**Phosphorus-doped crystals that contain oxygen: change in volume per atom, substitution energy and distance to the site's neighbours**

For 11 phosphorus-doped crystals that contain oxygen, the change in volume per atom, substitution energy and distance to the site's neighbours were calculated with MACE-MPA-0 using MACE, and the results are collected in the table below.

| crystal | crystal structure | defect | change in volume (%) | substitution energy (eV) | mean distance to neighbours (Å) |
|---|---|---|---|---|---|
| Sc2O3 | C2/m | P-doped, cell of 45 atoms | 2.6 | 7.688 | 2.50 |
| In2Ge2O7 | Fd-3m | P-doped, cell of 44 atoms | 3.9 | 5.627 | 2.27 |
| BaTi2As2O | P4/mmm | P-doped, cell of 24 atoms | 3.6 | 4.653 | 2.27 |
| AlInCdO4 | Imma | P-doped, cell of 28 atoms | 3.7 | 5.596 | 2.37 |
| Sr2ZrTiO6 | I4/m | P-doped, cell of 40 atoms | 3.5 | 6.894 | 2.35 |
| Sr2HfTiO6 | I4/m | P-doped, cell of 40 atoms | 4.1 | 7.288 | 2.33 |
| ZnCdO2 | R3m | P-doped, cell of 28 atoms | 2.8 | 3.949 | 2.38 |
| ZnAl2O4 | spinel | P-doped, cell of 28 atoms | 4.7 | 7.657 | 2.23 |
| Mg2ZnCdO4 | P4/mmm | P-doped, cell of 32 atoms | 4.4 | 6.158 | 2.41 |
| La2CuO4 | I4/mmm | P-doped, cell of 35 atoms | 2.2 | 6.369 | 2.23 |
| InGaZnO4 | R3m | P-doped, cell of 28 atoms | 4.3 | 5.538 | 2.34 |

Among these crystals, the substitution energy is highest for P-doped Sc2O3 (7.688 eV) and lowest for P-doped ZnCdO2 (3.949 eV). The substitution energy does not appear to follow the change in volume per atom in any consistent way across this set of crystals. Separating the 3 crystals that contain cadmium from the remainder gives mean values of the substitution energy of 5.234 eV and 6.464 eV, respectively.